Here 10 crystals of three elements are listed with elastic constant C33 and bulk modulus. These values were calculated in the unnamed plane-wave code with PBE.

```
crystal,structure,C33 (GPa),bulk modulus (GPa)
TaSiC2,P3m1,417,206
La3ScGe3,P-6m2,63,56
K3SI,R3,15,10
TaW6Mo,R-3m,464,286
Ge2SeS,R-3m,104,61
GeSnO3,R32,205,135
Li2MgSb,P4/mmm,66,36
GaBP2,R3m,266,103
Fe2NiRu,P4/mmm,140,149
CuAg2Mo2,I4mm,201,164
```

The table shows a tendency. As the bulk modulus grows, the elastic constant C33 mostly grows as well. One exception is Fe2NiRu. Its bulk modulus of 149 GPa exceeds the 103 GPa of GaBP2. Its elastic constant C33, 140 GPa, is nevertheless lower than the 266 GPa of GaBP2. The elastic constant C33 ranges from 15 GPa for K3SI to 464 GPa for TaW6Mo.